The table lists the minimum direct gaps of 10 crystals that contain aluminium, as calculated with RPBE in Quantum ESPRESSO. The structures used had been relaxed beforehand with PBE. The mean atomic mass is not a result of the calculations but follows from the chemical formula.

```
crystal   structure  mean atomic mass (u)  minimum direct gap (eV)
LuYAl2O6        R32                 41.38                     5.41
YAlO3           R32                 32.78                     4.41
TaAlO4         P2/c                 45.32                     3.94
AlSbO4       P3_121                 35.46                     2.89
La5AlO9        P3m1                 57.70                     2.69
TaAlO4        I-4m2                 45.32                     2.65
Al3Ga2P5      I-4m2                 37.53                     1.73
Al5InSb6       P31m                 81.69                     0.83
AlIn2N3       I-4m2                 49.77                     0.47
AlIn2As3      I-4m2                 80.23                     0.21
```

A higher mean atomic mass is in general accompanied by a smaller minimum direct gap. An exception is formed by TaAlO4 (P2/c) and Al3Ga2P5: TaAlO4 (P2/c) has the higher mean atomic mass (45.32 u against 37.53 u), yet its minimum direct gap is larger (3.94 eV against 1.73 eV). Values of minimum direct gap extend from 0.21 eV, calculated for AlIn2As3, up to 5.41 eV, calculated for LuYAl2O6.